## The longitudinal speed of sound, density and Debye temperature of crystals that contain tungsten

What follows is a table of 10 crystals that contain tungsten. For each, the longitudinal speed of sound, density and Debye temperature come from calculations with PET-OMAD-S, carried out in UPET.

```
crystal,longitudinal speed of sound (km/s),density (g/cm³),elastic Debye temperature (K)
TaNbW2 (C2/m),4.42,16.12,272
CrW3 (Fm-3m),4.97,17.04,340
VWGe2 (Pmm2),5.12,10.65,355
V2W (cubic Laves),5.44,11.50,375
Ti3WSi2Ge2 (Pmm2),5.68,7.34,407
Cr3W (Fm-3m),5.88,11.40,424
WSi2 (P6_222),6.31,9.97,514
WO3 (P4/nmm),6.58,6.92,510
NbWSi4 (Cmme),6.86,7.76,571
TiVWSi6 (P2),7.39,6.33,628
```

The highest Debye temperature belongs to TiVWSi6 (628 K), while TaNbW2 has the lowest (272 K). There is a general tendency in the table for a higher longitudinal speed of sound to go along with a higher Debye temperature. Compare WO3 and WSi2: the longitudinal speed of sound is higher for WO3 (6.58 km/s, against 6.31 km/s), while the Debye temperature is lower (510 K, against 514 K). On average, the Debye temperature is 530 K for the 4 crystals that contain silicon and 379 K for the remaining ones.